Calculated mean nearest-neighbour distance and density for crystals of three elements

What you see in the table are the mean nearest-neighbour distance and density of 11 crystals of three elements, calculated with PET-OMat-S using UPET. The column with the mean atomic mass needs no calculation at all. You can read it off the formula.

| crystal | mean nearest-neighbour distance (Å) | mean atomic mass (u) | density (g/cm³) |
|---|---|---|---|
| Al5CoCu (Cm) | 2.546 | 36.77 | 4.3 |
| TaTeS (F-43m) | 2.598 | 113.54 | 7.6 |
| CaFe4Sb12 (Im-3) | 2.606 | 101.45 | 7.4 |
| InPt2Sb (P2_1/m) | 2.747 | 156.69 | 13.2 |
| V2AlC (P6_3/mmc) | 2.199 | 35.22 | 4.9 |
| Nb2PtRu (P4/mmm) | 2.787 | 120.49 | 12.2 |
| Al4Sb3N (Amm2) | 2.302 | 60.90 | 4.2 |
| PrRu2Si2 (I4/mmm) | 2.562 | 79.84 | 7.5 |
| MgZn7O8 (Pm) | 1.999 | 38.12 | 5.1 |
| CaMnN2 (P6_3/mmc) | 2.149 | 30.76 | 4.7 |
| CeCo2Ge2 (I4/mmm) | 2.509 | 80.65 | 8.1 |

Roughly speaking, the crystals that have the larger mean nearest-neighbour distance are also the ones with the higher mean atomic mass, though there are exceptions. One pair that breaks the pattern is Al5CoCu and Al4Sb3N. The mean nearest-neighbour distance of Al5CoCu is 2.546 Å and that of Al4Sb3N is 2.302 Å, yet the mean atomic mass of Al5CoCu, 36.77 u, is lower than the 60.90 u of Al4Sb3N.